Below are band gap, mean nearest-neighbour distance, density and effective hole mass for 7 crystals that contain niobium. Every value comes from optB88-vdW calculations done in CP2K.

| crystal | structure | band gap (eV) | mean nearest-neighbour distance (Å) | density (g/cm³) | hole mass (mₑ) |
|---|---|---|---|---|---|
| Nb2Pd3S8 | Pbam | 0.62 | 2.39 | 4.768 | 0.8 |
| LaLuNb2S8 | I-4 | 0.88 | 2.40 | 4.442 | 0.9 |
| NaLiTaNbS6 | R3 | 0.88 | 2.39 | 3.966 | 1.1 |
| Na2TaNbS6 | R3 | 0.92 | 2.41 | 3.925 | 1.0 |
| NbSbCl8 | Cmmm | 1.03 | 2.41 | 3.048 | 1.1 |
| NbSbF8 | Cmmm | 2.33 | 1.97 | 4.229 | 2.0 |
| Li3NbS4 | P-43m | 2.71 | 2.37 | 1.868 | 2.0 |

There is a general tendency for a larger effective hole mass to come with a larger band gap. Compared with Na2TaNbS6, NaLiTaNbS6 has a larger effective hole mass, 1.1 mₑ against 1.0 mₑ, and nevertheless a smaller band gap, 0.88 eV against 0.92 eV.